## Crystals of space group Pm-3m and their transverse speed of sound, Young's modulus and mean nearest-neighbour distance

VASP 6.6.1 was used with AM05 for all entries. The table holds transverse speed of sound, Young's modulus and mean nearest-neighbour distance. It covers 6 crystals of space group Pm-3m.

| crystal | transverse speed of sound (km/s) | Young's modulus (GPa) | mean nearest-neighbour distance (Å) |
|---|---|---|---|
| La3ZrO | 2.168 | 84.0 | 2.71 |
| La3SnO | 2.308 | 100.3 | 2.70 |
| LaB6 | 5.275 | 321.4 | 1.85 |
| BaB6 | 5.513 | 308.4 | 1.93 |
| CaB6 | 5.838 | 213.1 | 1.86 |
| Ti4C3N | 6.345 | 498.9 | 2.13 |

A higher transverse speed of sound mostly goes with a higher Young's modulus. The link is not strict. CaB6 and LaB6 break this trend. CaB6 has the higher transverse speed of sound of the two, 5.838 km/s against 5.275 km/s. Yet its Young's modulus is lower: 213.1 GPa against 321.4 GPa. The top value of the Young's modulus belongs to Ti4C3N: 498.9 GPa. The bottom value belongs to La3ZrO: 84.0 GPa.